# Crystals that contain tantalum compared by volume per atom and density of states near the Fermi level

Using VASP at the PBE+rVV10L level, we have calculated the volume per atom and density of states near the Fermi level of 16 crystals that contain tantalum, and the table below sets them side by side. Unlike the other columns, the mean atomic mass is not calculated but simply read off from the formula.

| crystal | volume per atom (Å³) | mean atomic mass (u) | DOS within 0.2 eV of the Fermi level (states/eV per atom) |
|---|---|---|---|
| Ta2Re3 (R-3m) | 16.04 | 184 | 0.64 |
| TaRu (CsCl type) | 15.85 | 141 | 1.54 |
| Ta2Al3Ru3 (Pmmm) | 15.09 | 93 | 0.47 |
| TaMoN2 (Pmm2) | 10.50 | 76 | 0.40 |
| Ta2Nb3 (R-3m) | 18.00 | 128 | 1.33 |
| Ta3Si (Pm-3n) | 16.73 | 143 | 1.07 |
| Ta3Pt5W2 (P4/mmm) | 15.95 | 189 | 0.71 |
| Ta2Mo3 (R-3m) | 16.56 | 130 | 0.48 |
| TiTaW2 (P4/mmm) | 16.47 | 149 | 1.23 |
| TaVN2 (Pmm2) | 9.82 | 65 | 0.09 |
| Ta2Co3Ru3 (Pmmm) | 13.33 | 105 | 1.07 |
| TaW2Mo (P4/mmm) | 16.39 | 161 | 0.38 |
| TaNbW2 (P4/mmm) | 16.89 | 160 | 0.69 |
| TaB2 (P6/mmm) | 9.20 | 68 | 0.34 |
| TaCu (P4/mmm) | 15.00 | 122 | 0.88 |
| Ta2W3 (R-3m) | 16.76 | 183 | 0.42 |

In most cases, a crystal with a higher mean atomic mass also has a larger volume per atom, though this should be read as a tendency rather than a strict rule. Ta3Pt5W2 is one case that doesn't fit. Its mean atomic mass of 189 u is higher than the 128 u of Ta2Nb3. Its volume per atom of 15.95 Å³ is smaller than the 18.00 Å³ of Ta2Nb3. The volume per atom ranges from 9.20 Å³ for TaB2 up to 18.00 Å³ for Ta2Nb3.